Listed here are 11 crystals of space group Imm2 together with their mean nearest-neighbour distance and density, which were obtained from PBEsol calculations in Quantum ESPRESSO. No calculation is involved in the mean atomic mass, which follows from the composition given by the formula.

```
crystal      mean atomic mass (u)  mean nearest-neighbour distance (Å)  density (g/cm³)
La2HgSi2Pb                  123.6                                 2.79            8.139
Cd4HgTe3Se2                 119.1                                 2.73            6.201
TiTa2Al8W                    67.5                                 2.69            7.239
RuRe3                       164.9                                 2.68           19.254
GaIn2As2P                    80.0                                 2.47            5.264
Pt7Si4                      134.4                                 2.42           15.421
HfNbMoN3                     68.2                                 2.15           10.576
Al2GaIn2N5                   42.3                                 1.95            5.649
Ta2AlRhO8                    51.6                                 1.93            8.068
Hf3Si3N8                     52.3                                 1.87            7.802
BaSi6N8                      27.9                                 1.79            3.854
```

There is a general tendency for the mean atomic mass to be higher where the density is higher. Compared with GaIn2As2P, Ta2AlRhO8 has a higher density (8.068 g/cm³ vs. 5.264 g/cm³) and still a lower mean atomic mass (51.6 u vs. 80.0 u), contrary to the trend. Although its atoms are heavier, GaIn2As2P is the less dense of the two, because they take up more room, with a volume per atom of 25.246 Å³ against 10.631 Å³ for Ta2AlRhO8. Density is the mean atomic mass divided by the volume per atom, and here the difference in volume outweighs the difference in mass. HfNbMoN3 and Cd4HgTe3Se2 provide a further exception: with 10.576 g/cm³, the density of HfNbMoN3 is higher than the 6.201 g/cm³ of Cd4HgTe3Se2, while the mean atomic mass of HfNbMoN3, at 68.2 u, is lower than that of Cd4HgTe3Se2 (119.1 u). The volume per atom explains why Cd4HgTe3Se2 is less dense than HfNbMoN3 even though its atoms are heavier. At 31.892 Å³ against 10.713 Å³, the larger room per atom in Cd4HgTe3Se2 lowers its density below that of HfNbMoN3. The lowest density is found for BaSi6N8 (3.854 g/cm³), the highest density for RuRe3 (19.254 g/cm³). The crystals La2HgSi2Pb and Ta2AlRhO8 have almost the same density, 8.139 g/cm³ and 8.068 g/cm³, but clearly different values of mean atomic mass, 123.6 u and 51.6 u.